Data for sheets that contain antimony: calculated band gap and energy above the bulk

Listed here are 17 sheets that contain antimony with their band gap and energy above the bulk. These are calculated values, obtained with PBE+D3(BJ) in the unnamed code, not measurements.

```
crystal              form  band gap (eV)  energy above the bulk (J/m²)
ScSbTeSe2    single layer           0.61                          0.49
NbSbS4           3 layers           0.00                          0.42
Sb4Te3Se3        2 layers           0.39                          0.55
ScSbTe3          3 layers           0.29                          0.42
GaSbTeSe2        2 layers           0.00                          0.49
Sb2S3            3 layers           1.22                          0.58
BiSbS2I2         2 layers           1.54                          0.46
Sb2TeSeS         2 layers           0.61                          0.39
Sb4Te4SeS        2 layers           0.46                          0.42
Sb2Te3           3 layers           0.27                          0.47
Sb4As3Br3    single layer           0.00                          0.37
Bi3SbTe3Se3      2 layers           0.45                          0.43
BiSb3Te3Se3  single layer           0.75                          0.44
CdPtSb3      single layer           0.00                          0.84
Sb2Se3       single layer           0.81                          0.54
InBi4SbTe9       2 layers           0.35                          0.45
Bi5SbTe8Se   single layer           0.85                          0.43
```

In this table the band gap and the energy above the bulk show no clear relation to each other. Averaged over the 5 crystals that contain bismuth, the band gap is 0.79 eV, compared with 0.39 eV for the rest.